Films that contain fluorine: electron affinity, ionisation energy and band gap

What follows is a table of 8 films that contain fluorine. The electron affinity, ionisation energy and band gap in it were calculated at the r2SCAN+rVV10 level with the unnamed plane-wave code.

```
crystal          crystal structure                   film  electron affinity (eV)  ionisation energy (eV)  band gap (eV)
BaNiF6(11-20)                 R-3m                 11.0 Å                   7.083                     8.9            1.9
NaMgF3(001)                   Pnma                 10.7 Å                   1.599                     8.4            6.8
Cs2SiF6(110)                 Fm-3m                 12.5 Å                   0.770                     8.2            7.5
SrGeF6(110)                  Fm-3m                  8.9 Å                   2.577                     8.1            5.5
CaF2(110)                 fluorite                  3.8 Å                   0.855                     7.7            6.8
CaClF(11-20)              P6_3/mmc                  5.9 Å                   1.235                     6.9            5.6
Cs3AlF6(110)                 Fm-3m                  6.5 Å                   0.905                     6.6            5.7
Cs2PtBr4F2(110)                  –  8 Å, F at the surface                   4.131                     6.1            1.9
```

On the whole, electron affinity and band gap move in opposite directions here. Where the electron affinity is larger, the band gap is usually smaller. For NaMgF3(001) and Cs3AlF6(110), the electron affinity is 1.599 eV and 0.905 eV, and the band gap is 6.8 eV and 5.7 eV. Here the crystal with the larger electron affinity has the larger band gap, against the tendency.